## Calculated density of states near the Fermi level and Fermi velocity of crystals with the Heusler structure

The values of density of states near the Fermi level and Fermi velocity in this table are calculated, not measured. They come from PBE runs in Quantum ESPRESSO for 16 crystals with the Heusler structure. PBEsol was used for the preceding structure relaxation.

| crystal | DOS within 0.2 eV of the Fermi level (states/eV per atom) | mean Fermi velocity (×10⁵ m/s) |
|---|---|---|
| Ni2AgSn | 0.549 | 6.3 |
| Ni2AuBi | 0.537 | 5.3 |
| AlFe2Si | 0.766 | 3.2 |
| MnCo2Si | 0.292 | 5.3 |
| Ni2AgGe | 0.580 | 5.7 |
| TaNbMo2 | 0.586 | 8.1 |
| TiNbMo2 | 1.089 | 5.1 |
| TiPd2Ir | 0.889 | 2.8 |
| MnFe2Si | 0.984 | 1.3 |
| CrFe2Si | 1.314 | 1.0 |
| InNi2Ag | 0.586 | 5.5 |
| Ni2AgSi | 0.534 | 6.1 |
| TiAgPd2 | 0.991 | 3.5 |
| MnRu2Si | 0.573 | 3.0 |
| ZnCuPt2 | 0.167 | 10.0 |
| ZnCo2Ge | 0.654 | 2.6 |

CrFe2Si has the highest density of states near the Fermi level in the table, at 1.314 states/eV per atom. ZnCuPt2 has the lowest, at 0.167 states/eV per atom. Crystals with a higher density of states near the Fermi level mostly have a lower Fermi velocity. The tendency has exceptions. Compare TaNbMo2 with MnCo2Si. The density of states near the Fermi level of TaNbMo2 is higher, at 0.586 states/eV per atom versus 0.292 states/eV per atom. Its Fermi velocity, at 8.1 ×10⁵ m/s versus 5.3 ×10⁵ m/s, is higher all the same. One more exception comes from TiNbMo2 and ZnCo2Ge. Although the density of states near the Fermi level of TiNbMo2 is higher at 1.089 states/eV per atom, compared with 0.654 states/eV per atom for ZnCo2Ge, the Fermi velocity of TiNbMo2 is higher at 5.1 ×10⁵ m/s, compared with 2.6 ×10⁵ m/s for ZnCo2Ge. In the series Ni2AgSi 0.534 states/eV per atom, Ni2AgGe 0.580 states/eV per atom, Ni2AgSn 0.549 states/eV per atom, one element moves down its group of the periodic table. The density of states near the Fermi level does not change in one direction throughout.